# Calculated band gaps of crystals of two elements

Calculations with HSE03 in the unnamed plane-wave code provided the band gaps of 7 crystals of two elements, which are summarized in the table below. Before these calculations, all structures were relaxed with rVV10. Unlike the other columns, the mean atomic mass is taken from the formula and not from the calculations.

| crystal | structure | mean atomic mass (u) | band gap (eV) |
|---|---|---|---|
| B3As | Cm | 26.84 | 0.0 |
| Bi3As | Cm | 175.47 | 0.0 |
| BAs | Fmm2 | 42.87 | 0.3 |
| GeTe | wurtzite | 100.11 | 0.7 |
| GeS | Pnma | 52.34 | 1.8 |
| FeBr3 | R-3 | 73.89 | 2.1 |
| CoCl2 | R-3m | 43.28 | 3.9 |

BAs and CoCl2 have nearly the same mean atomic mass (42.87 u and 43.28 u), but their band gap differs clearly: 0.3 eV against 3.9 eV. In this table, the mean atomic mass and the band gap show no clear relation to each other. Among the entries, 3 contain arsenic. Their mean band gap is 0.1 eV, compared with 2.1 eV for the rest.